The table lists 7 crystals of space group P4mm with their lattice parameter a, formation energy and maximum atomic spin moment, calculated with PBE+U in VASP 6.6.1. The column of mean atomic mass was obtained from the formula alone.

| crystal | a (Å) | formation energy (eV/atom) | mean atomic mass (u) | max. spin moment of an atom (μB) |
|---|---|---|---|---|
| Gd2Ga7Au | 4.29 | -0.448 | 99.95 | 6.9 |
| HfVPb2O6 | 5.68 | -2.552 | 73.98 | 1.0 |
| Gd2Al5Ga2Ag | 4.28 | -0.310 | 69.67 | 6.9 |
| TlCo2BiO6 | 5.29 | -1.207 | 62.72 | 2.9 |
| Ba3EuF8 | 4.03 | -4.119 | 59.66 | 6.7 |
| Na2NiCuF6 | 4.00 | -2.409 | 28.22 | 1.9 |
| Na2MnCuF6 | 4.14 | -2.592 | 27.85 | 4.6 |

A tendency is seen for the mean atomic mass to be higher in crystals whose lattice parameter a is larger. Against the tendency, the mean atomic mass of HfVPb2O6 is lower than that of Gd2Ga7Au (73.98 u against 99.95 u), although HfVPb2O6 has the larger lattice parameter a (5.68 Å against 4.29 Å).

HfVPb2O6 has the largest lattice parameter a (5.68 Å) and Na2NiCuF6 the smallest lattice parameter a (4.00 Å). Split by whether they contain fluorine, the crystals give mean lattice parameters a of 4.06 Å (3 crystals) and 4.88 Å (the rest). Similar lattice parameter a, different mean atomic mass: Ba3EuF8 has 4.03 Å and 59.66 u, Na2NiCuF6 has 4.00 Å and 28.22 u.